This table summarizes calculated values of maximum atomic spin moment, formation energy and volume per atom for 7 crystals of space group Pmm2 that contain germanium. Each value comes from PBE, as implemented in VASP 6.6.1.

| crystal | max. spin moment of an atom (μB) | formation energy (eV/atom) | volume per atom (Å³) |
|---|---|---|---|
| Lu4FeGe8 | 0.79 | −0.529 | 19.45 |
| Cr9GaSiGe | 0.00 | −0.163 | 11.87 |
| Fe3WMo2Ge2 | 2.28 | 0.100 | 13.92 |
| Lu4MnGe8 | 2.17 | −0.504 | 19.70 |
| Y2Mn3CuGe4 | 2.98 | −0.465 | 17.11 |
| CoIrSiGe | 0.60 | −0.237 | 13.41 |
| Lu4CoNi2Ge12 | 0.00 | −0.477 | 18.25 |

The volume per atom and the formation energy broadly move in opposite directions: where the volume per atom is larger, the formation energy is usually lower. Not every pair follows this pattern. Although Fe3WMo2Ge2 has a larger volume per atom than Cr9GaSiGe, 13.92 Å³ versus 11.87 Å³, its formation energy of 0.100 eV/atom is higher than that of Cr9GaSiGe, which is −0.163 eV/atom. The formation energy ranges from −0.529 eV/atom for Lu4FeGe8 to 0.100 eV/atom for Fe3WMo2Ge2.